Minimum optical phonon frequency and Poisson's ratio in a set of crystals that contain gallium

Below are 7 crystals that contain gallium. Their minimum optical phonon frequency and Poisson's ratio come from WC calculations carried out in GPAW.

| crystal | structure | min. optical phonon at Γ (cm⁻¹) | Poisson's ratio |
|---|---|---|---|
| LaAlGa | P-6m2 | 73 | 0.2072 |
| GaBP2 | P-4m2 | 159 | 0.2239 |
| AlGaB2As4 | P-42m | 103 | 0.2322 |
| Ga5As4P | I-4 | 87 | 0.2552 |
| GaAs | wurtzite | 53 | 0.2580 |
| GaP | wurtzite | 72 | 0.2603 |
| GaAlSb2 | P-4m2 | 56 | 0.2646 |

Of all entries, GaAlSb2 has the highest Poisson's ratio (0.2646) and LaAlGa has the lowest (0.2072). A higher minimum optical phonon frequency tends to go with a lower Poisson's ratio in this table. The tendency does not hold for AlGaB2As4 and LaAlGa. Although AlGaB2As4 has the higher minimum optical phonon frequency, 103 cm⁻¹ compared with 73 cm⁻¹, its Poisson's ratio of 0.2322 is higher than the 0.2072 of LaAlGa.